## Calculated mean nearest-neighbour distance, density and formation energy of crystals that contain cadmium

In this section I turn to 16 crystals that contain cadmium. Their mean nearest-neighbour distance, density and formation energy, as listed below, come from calculations with PET-OMat-S that I carried out in UPET 0.3.1. I have included the mean atomic mass for reference. It is taken from the formula, not computed.

\begin{tabular}{lrrrr}
\hline
crystal & mean atomic mass (u) & mean nearest-neighbour distance (Å) & density (g/cm³) & formation energy (eV/atom) \\
\hline
Hf2Cd (I4/mmm) & 156.5 & 3.0581 & 11.78 & -0.0891 \\
Cd2Co3Ni3N2 (Pmmm) & 60.6 & 2.0779 & 8.78 & -0.0367 \\
Nb6InCd (Pm-3) & 98.1 & 2.7433 & 8.61 & 0.1124 \\
MgCd3 (P-6m2) & 90.4 & 3.0831 & 6.74 & -0.0299 \\
Cd3SnSe4 (Cmmm) & 96.5 & 2.8828 & 6.48 & -0.4693 \\
Cd2Hg2TeSeS2 (Amm2) & 112.1 & 2.6474 & 6.22 & -0.3470 \\
Zr4AlCdC2 (P-6m2) & 66.0 & 2.5067 & 6.11 & -0.6498 \\
CdAg2SnTe3S (Cc) & 107.7 & 2.6500 & 5.55 & -0.2549 \\
CdSb (zinc blende) & 117.1 & 2.8355 & 5.54 & 0.1697 \\
Cd7Te5Se2 (R3m) & 113.1 & 2.7881 & 5.45 & -0.4960 \\
Cd4TeSe3 (Amm2) & 101.8 & 2.7098 & 5.37 & -0.5722 \\
Cd2Cu3AgI8 (C2) & 109.9 & 2.6825 & 5.12 & -0.4751 \\
ZnCd9Hg2S12 (Cm) & 77.6 & 2.5266 & 5.01 & -0.5709 \\
Mg2CdAs2 (P-4m2) & 62.2 & 2.7185 & 4.67 & -0.3563 \\
CdZnS2 (Cm) & 60.5 & 2.4152 & 4.36 & -0.7204 \\
CaCdSeS (Pmm2) & 65.9 & 2.6598 & 3.56 & -1.2106 \\
\hline
\end{tabular}

The highest density in the table belongs to Hf2Cd and the lowest to CaCdSeS. On the whole, crystals with a higher density also have a higher formation energy, although the rule is not without exceptions. I note an exception in Zr4AlCdC2 and Mg2CdAs2. Although Zr4AlCdC2 has a higher density (6.11 g/cm³) than Mg2CdAs2 (4.67 g/cm³), its formation energy of -0.6498 eV/atom is lower than the -0.3563 eV/atom found for Mg2CdAs2.